Effective hole mass and minimum direct gap of crystals that contain sulfur: calculated values

The effective hole mass and minimum direct gap of 11 crystals that contain sulfur are given below. These values come from calculations with SCAN in VASP. The crystal structures were relaxed beforehand with PBE+D3(BJ). The calculations describe the crystals, but not whether they can be made. Some of these crystals have never existed outside of calculations.

| crystal | hole mass (mₑ) | minimum direct gap (eV) |
|---|---|---|
| MgAl2Se2S2 (R-3m) | 1.0 | 3.0 |
| Al2SeS (R3m) | 0.5 | 2.8 |
| MoS2 (P6_3/mmc) | 0.7 | 1.8 |
| MoSeS (Imm2) | 0.8 | 1.5 |
| Mo4Se3S5 (P3m1) | 0.9 | 1.3 |
| WMoSe2S2 (P-6m2) | 0.7 | 1.2 |
| Pt2SnSe3S3 (Cm) | 0.4 | 1.1 |
| Mo2Se3S (P-6m2) | 1.1 | 1.0 |
| Ga4Te2SeS (Pm) | 0.3 | 0.8 |
| VReTeS3 (Pmn2_1) | 1.4 | 0.8 |
| Sb2S3 (R-3m) | 0.2 | 0.3 |

The minimum direct gap ranges from 0.3 eV for Sb2S3 to 3.0 eV for MgAl2Se2S2. So MgAl2Se2S2 has the largest value, and Sb2S3 has the smallest. We look for a trend between the minimum direct gap and the effective hole mass. This table shows none.